Crystals that contain sulfur: calculated formation energy and band gap

Here we compare 15 crystals that contain sulfur in terms of their formation energy and band gap. The values were computed with PBE+D3(BJ), using Quantum ESPRESSO. The mean atomic mass is included for reference. It comes from the formula, not from the calculations.

| crystal | formation energy (eV/atom) | band gap (eV) | mean atomic mass (u) |
|---|---|---|---|
| BiS2 (P6_3/mmc) | −0.06 | 0.000 | 91 |
| Al4TeSe2S (P3) | −0.62 | 1.144 | 53 |
| Sb2SeS2 (Pnma) | −0.34 | 0.942 | 77 |
| ZnS (NiAs type) | −0.60 | 0.377 | 49 |
| Bi4Sb4Te5Se6S (Pm) | −0.29 | 0.344 | 123 |
| SiS2 (Pa-3) | −0.36 | 0.000 | 31 |
| GeS2 (Pa-3) | −0.11 | 0.000 | 46 |
| Bi4TeSe2S3 (P2/m) | −0.37 | 0.446 | 122 |
| GaAuSeS (P-6m2) | −0.10 | 0.000 | 94 |
| GaSb3Te5S (R3m) | −0.15 | 0.000 | 111 |
| AlInCdS4 (R3m) | −0.79 | 0.837 | 55 |
| Sb3AsTe5S (R3m) | −0.11 | 0.306 | 111 |
| CuHgS2 (P-6m2) | 0.01 | 0.000 | 82 |
| MgAl2Se2S2 (R-3m) | −1.13 | 2.284 | 43 |
| Sb10S3 (R-3m) | −0.11 | 0.000 | 101 |

A useful split is between the 3 crystals that contain aluminium and the others. The mean band gap is 1.422 eV for the former and 0.201 eV for the latter. There is a general tendency for the band gap to be smaller where the formation energy is higher. A counterexample is provided by Sb3AsTe5S and SiS2. With a formation energy of −0.11 eV/atom, Sb3AsTe5S lies above SiS2 at −0.36 eV/atom, but its band gap, at 0.306 eV, is larger than the 0.000 eV found for SiS2.

Band gaps calculated with PBE+D3(BJ) are usually smaller than measured ones.